Calculated surface energy, density of states near the Fermi level and net spin moment per atom of films with (100) faces

The table lists the surface energy, density of states near the Fermi level and net spin moment per atom of 9 films with (100) faces, calculated with PBEsol in the unnamed code.

```
crystal        crystal structure    film  surface energy (J/m²)  DOS within 0.2 eV of the Fermi level (states/eV per atom)  net moment per atom (μB)
MnFe5(100)                  P2/m   4.8 Å                  3.069                                                      1.039                       1.9
FeNi3(100)                I4/mmm   5.2 Å                  2.753                                                      1.165                       1.2
ThFe2SiC(100)               Cmcm   5.8 Å                  2.600                                                      1.044                       0.3
Co4Pd3(100)                 C2/m   5.2 Å                  2.274                                                      1.248                       1.2
MnGaNi2(100)              I4/mmm   7.5 Å                  2.142                                                      0.753                       1.0
CoCu4(100)                  C2/m  14.6 Å                  2.093                                                      0.788                       0.3
ThCo2As2(100)             P4/nmm   8.3 Å                  1.461                                                      0.726                       0.1
NaMnP(100)                P4/nmm  11.1 Å                  1.160                                                      0.557                       0.6
ThCo2Sn2(100)             P4/nmm   4.4 Å                  1.076                                                      0.930                       0.0
```

- In most cases, the higher the surface energy, the larger the net spin moment per atom.
- Exceptions exist. One is ThFe2SiC(100), whose surface energy of 2.600 J/m² is higher than the 2.142 J/m² of MnGaNi2(100), while its net spin moment per atom of 0.3 μB is smaller than the 1.0 μB of MnGaNi2(100).
- For the 3 crystals that contain thorium, the mean net spin moment per atom comes to 0.1 μB. The other crystals average 1.0 μB.
- The largest net spin moment per atom in the table belongs to MnFe5(100) (1.9 μB), the smallest net spin moment per atom to ThCo2Sn2(100) (0.0 μB).